Below: work function and mean nearest-neighbour distance for 13 films that contain cobalt, as calculated with r2SCAN in VASP.

```json
[
  {"crystal": "CoGe(001)", "crystal structure": "P2_13", "film": "4.6 Å", "work function (eV)": 4.58, "mean nearest-neighbour distance (Å)": 2.32},
  {"crystal": "CoPtSi2(001)", "crystal structure": "P2_1", "film": "4.7 Å", "work function (eV)": 4.97, "mean nearest-neighbour distance (Å)": 2.33},
  {"crystal": "CoSi2(111)", "crystal structure": "fluorite", "film": "15.3 Å", "work function (eV)": 5.24, "mean nearest-neighbour distance (Å)": 2.29},
  {"crystal": "CoNi2Si6(100)", "crystal structure": "I4/mmm", "film": "5.7 Å", "work function (eV)": 5.09, "mean nearest-neighbour distance (Å)": 2.30},
  {"crystal": "Co2NiSi6(100)", "crystal structure": "I4/mmm", "film": "5.6 Å", "work function (eV)": 5.00, "mean nearest-neighbour distance (Å)": 2.28},
  {"crystal": "TiCoSiGe(100)", "crystal structure": "Pmn2_1", "film": "7.6 Å", "work function (eV)": 4.54, "mean nearest-neighbour distance (Å)": 2.37},
  {"crystal": "LaCo2B2(100)", "crystal structure": "I4/mmm", "film": "7.1 Å", "work function (eV)": 3.87, "mean nearest-neighbour distance (Å)": 2.12},
  {"crystal": "CoP(100)", "crystal structure": "Pnma", "film": "7.5 Å", "work function (eV)": 5.19, "mean nearest-neighbour distance (Å)": 2.18},
  {"crystal": "TiCoSi4(010)", "crystal structure": "Amm2", "film": "6.9 Å", "work function (eV)": 4.64, "mean nearest-neighbour distance (Å)": 2.34},
  {"crystal": "Sc3CoC4(100)", "crystal structure": "Immm", "film": "5.1 Å", "work function (eV)": 3.95, "mean nearest-neighbour distance (Å)": 1.82},
  {"crystal": "CoNiSiGe(110)", "crystal structure": "Pmm2", "film": "6.7 Å", "work function (eV)": 4.75, "mean nearest-neighbour distance (Å)": 2.32},
  {"crystal": "CoSi(001)", "crystal structure": "P2_13", "film": "11.0 Å", "work function (eV)": 4.56, "mean nearest-neighbour distance (Å)": 2.29},
  {"crystal": "CoNiSi2(010)", "crystal structure": "Pmc2_1", "film": "11.5 Å", "work function (eV)": 4.15, "mean nearest-neighbour distance (Å)": 2.24}
]
```

No clear tendency linked the work function to the mean nearest-neighbour distance among these crystals. Of the crystals in the table, TiCoSiGe(100) had the largest mean nearest-neighbour distance (2.37 Å) and Sc3CoC4(100) the smallest mean nearest-neighbour distance (1.82 Å).